The table below lists the band gap, mean nearest-neighbour distance and interlayer binding energy of 6 sheets that contain sulfur, all of which were calculated with LDA in SIESTA.

| crystal | form | band gap (eV) | mean nearest-neighbour distance (Å) | binding energy of the two layers (J/m²) |
|---|---|---|---|---|
| SnBiSbS4 | parallel, S over Sb | 0.441 | 2.76 | 0.2377 |
| MoTeS | parallel, Te over Mo | 0.000 | 2.51 | 0.3263 |
| NbS2 | parallel, S over a hollow | 0.000 | 2.45 | 0.3702 |
| TaS2 | parallel, S over a hollow | 0.000 | 2.45 | 0.3533 |
| MoSeS | parallel, S over Se | 1.103 | 2.43 | 0.1598 |
| MoS2 | turned 180°, S over S | 1.576 | 2.39 | 0.1324 |

The interlayer binding energy of NbS2, 0.3702 J/m², is the highest in the set, whereas that of MoS2, 0.1324 J/m², is the lowest. A general tendency emerges from the data, in that a smaller band gap is usually found in crystals with a higher interlayer binding energy. The mean interlayer binding energy amounts to 0.2062 J/m² among the 3 crystals that contain molybdenum and to 0.3204 J/m² among the remaining ones.